# Crystals that contain nitrogen: volume per atom and band gap

The numbers below are calculated, not measured: volume per atom and band gap for 9 crystals that contain nitrogen, obtained with LDA in GPAW. Only the mean atomic mass is not a result of the calculations, since it is just the formula weight divided by the number of atoms.

```
crystal	structure	volume per atom (Å³)	band gap (eV)	mean atomic mass (u)
AlN	wurtzite	10.270	4.41	20
CuPN2	I-42d	9.274	1.83	31
Zr3Mo3C2N4	P3m1	10.880	0.00	53
AuCSN	P6_3mc	20.009	0.89	64
GaInN2	I-42d	13.107	0.57	53
B2AsN	P3m1	9.438	0.00	28
Hf4CN3	Pm-3m	11.361	0.00	96
Li7Cu2N3	R-3m	10.346	0.00	18
Sr2IN	R-3m	25.228	1.79	79
```

Looking down the columns, crystals with a higher mean atomic mass usually also show a larger volume per atom. For CuPN2 and Li7Cu2N3, the mean atomic mass is 31 u and 18 u, and the volume per atom is 9.274 Å³ and 10.346 Å³. Here the crystal with the higher mean atomic mass has the smaller volume per atom, against the tendency. In this set, Sr2IN has the largest volume per atom, 25.228 Å³, and CuPN2 the smallest, 9.274 Å³.